We calculated net spin moment per atom, mean nearest-neighbour distance and surface energy for 6 films that contain oxygen. The method was HSE06 and the program was the unnamed code. The results are collected in the table below.

```json
[
  {"crystal": "SrCoGe2O6(001)", "crystal structure": "C2/c", "film": "10.5 Å", "net moment per atom (μB)": 0.300, "mean nearest-neighbour distance (Å)": 1.8378, "surface energy (J/m²)": 0.9},
  {"crystal": "CuWO4(001)", "crystal structure": "P2/c", "film": "10.0 Å", "net moment per atom (μB)": 0.167, "mean nearest-neighbour distance (Å)": 1.8202, "surface energy (J/m²)": 0.9},
  {"crystal": "MgVO3(010)", "crystal structure": "Cmcm", "film": "20.3 Å", "net moment per atom (μB)": 0.200, "mean nearest-neighbour distance (Å)": 1.8122, "surface energy (J/m²)": 0.8},
  {"crystal": "NiWO4(010)", "crystal structure": "P2/c", "film": "5.6 Å", "net moment per atom (μB)": 0.333, "mean nearest-neighbour distance (Å)": 1.7993, "surface energy (J/m²)": 0.8},
  {"crystal": "Mn2As2O7(110)", "crystal structure": "C2/m", "film": "10.4 Å", "net moment per atom (μB)": 0.909, "mean nearest-neighbour distance (Å)": 1.7571, "surface energy (J/m²)": 0.4},
  {"crystal": "Ba2CuP2O8(001)", "crystal structure": "C2/m", "film": "19.8 Å", "net moment per atom (μB)": 0.077, "mean nearest-neighbour distance (Å)": 1.7329, "surface energy (J/m²)": 0.3}
]
```

The mean nearest-neighbour distance and the surface energy tend to move together. A crystal with a larger mean nearest-neighbour distance usually has a higher surface energy as well.